Calculated minimum direct gaps of crystals of space group P4/mmm that contain oxygen

For 12 crystals of space group P4/mmm that contain oxygen, the minimum direct gaps given below were calculated with PBEsol using GPAW. The crystal structures were relaxed beforehand with LDA. The column for mean atomic mass reflects the formula alone, not the calculations.

\begin{tabular}{lrr}
\hline
crystal & minimum direct gap (eV) & mean atomic mass (u) \\
\hline
BaSrHf2O6 & 3.8 & 67.8 \\
SrCaHf2O6 & 3.8 & 58.1 \\
BaHf2PbO6 & 3.7 & 79.8 \\
ZrSnPb2O6 & 2.3 & 72.0 \\
ZrHf2Pb3O9 & 2.3 & 80.9 \\
TaInPb2O6 & 2.2 & 80.6 \\
Ba2HfTiO6 & 2.0 & 59.7 \\
BaTi2PbO6 & 1.9 & 53.6 \\
TiSnPb2O6 & 1.8 & 67.7 \\
ZrHfGe2O6 & 1.5 & 51.1 \\
ZrTiGe2O6 & 1.4 & 38.0 \\
W3MoO12 & 0.2 & 52.5 \\
\hline
\end{tabular}

The mean atomic mass of BaSrHf2O6 (67.8 u) is close to that of TiSnPb2O6 (67.7 u), while the minimum direct gap is 3.8 eV and 1.8 eV respectively. The minimum direct gap broadly follows the mean atomic mass: crystals whose mean atomic mass is higher mostly have a larger minimum direct gap. TaInPb2O6 departs from this: its mean atomic mass is higher than that of SrCaHf2O6 (80.6 u against 58.1 u), yet its minimum direct gap is smaller (2.2 eV against 3.8 eV). Crystals that contain hafnium, 6 in number, average a minimum direct gap of 2.9 eV, the others 1.6 eV.